### Calculated minimum direct gaps of crystals of space group R-3 that contain oxygen

The minimum direct gaps reported here for 9 crystals of space group R-3 that contain oxygen are calculated values. I obtained them with LDA, as implemented in VASP, and list them in the table. The crystal structures were relaxed beforehand with PBE. The mean atomic mass is given for reference and comes from the chemical formula, not from any calculation.

| crystal | minimum direct gap (eV) | mean atomic mass (u) |
|---|---|---|
| AlGaO3 | 3.86 | 28.9 |
| Li2TaPO6 | 3.80 | 32.2 |
| Li2MgSi2O6 | 3.70 | 17.3 |
| Li2TaSbO6 | 3.20 | 41.3 |
| Li2TaAsO6 | 3.02 | 36.6 |
| Li2TaNbO6 | 2.85 | 38.4 |
| Li2HgSi2O6 | 1.85 | 33.3 |
| Li2TaVO6 | 1.48 | 34.2 |
| ZnSnO3 | 1.32 | 46.4 |

In this set, the minimum direct gap is largest for AlGaO3 and smallest for ZnSnO3, at 3.86 eV and 1.32 eV respectively. On the whole, the minimum direct gap falls as the mean atomic mass rises: where the mean atomic mass is higher, the minimum direct gap is mostly smaller. I find a departure from this tendency in Li2TaSbO6 and Li2HgSi2O6. The mean atomic mass is 41.3 u for Li2TaSbO6 and 33.3 u for Li2HgSi2O6, so it is higher for Li2TaSbO6, yet the minimum direct gap of Li2TaSbO6, 3.20 eV, is larger than the 1.85 eV of Li2HgSi2O6. The minimum direct gap does not vary monotonically along the series Li2TaPO6 3.80 eV, Li2TaAsO6 3.02 eV, Li2TaSbO6 3.20 eV, in which a single element moves down its group.